Calculated Fermi velocity and volume per atom of crystals of the CsCl type

The table lists the Fermi velocity and volume per atom of 17 crystals of the CsCl type, calculated with RPBE in VASP 6.6.1. No calculation is needed for the mean atomic mass, which follows from the formula.

```
crystal  mean atomic mass (u)  mean Fermi velocity (×10⁵ m/s)  volume per atom (Å³)
FeSi                       42                             2.3                10.680
GaCo                       64                             2.5                12.301
CoSi                       44                             2.5                11.001
CoB                        35                             2.8                 7.752
YZn                        77                             3.1                23.762
MnZn                       60                             3.5                14.155
LaZn                      102                             3.7                27.689
AlRu                       64                             5.3                13.762
ZrRu                       96                             6.4                17.797
GaNi                       64                             6.6                12.808
NiSi                       43                             6.7                11.643
CaCd                       76                             6.8                30.181
ZrOs                      141                             8.9                17.944
AlPd                       67                            10.4                14.857
InCu                       89                            11.1                18.675
CuSn                       91                            11.9                19.784
ZnCu                       64                            13.3                13.584
```

Crystals with a larger volume per atom mostly have a higher mean atomic mass as well. CaCd and ZrOs go against this. CaCd has the larger volume per atom (30.181 Å³ against 17.944 Å³), yet its mean atomic mass is lower: 76 u against 141 u. For the 3 crystals that contain cobalt, the volume per atom averages 10.351 Å³. For the remaining crystals it averages 17.666 Å³. Though ZrRu and ZrOs differ little in volume per atom (17.797 Å³ against 17.944 Å³), their mean atomic masses differ clearly (96 u against 141 u).

RPBE: volumes usually slightly too large, densities slightly too low.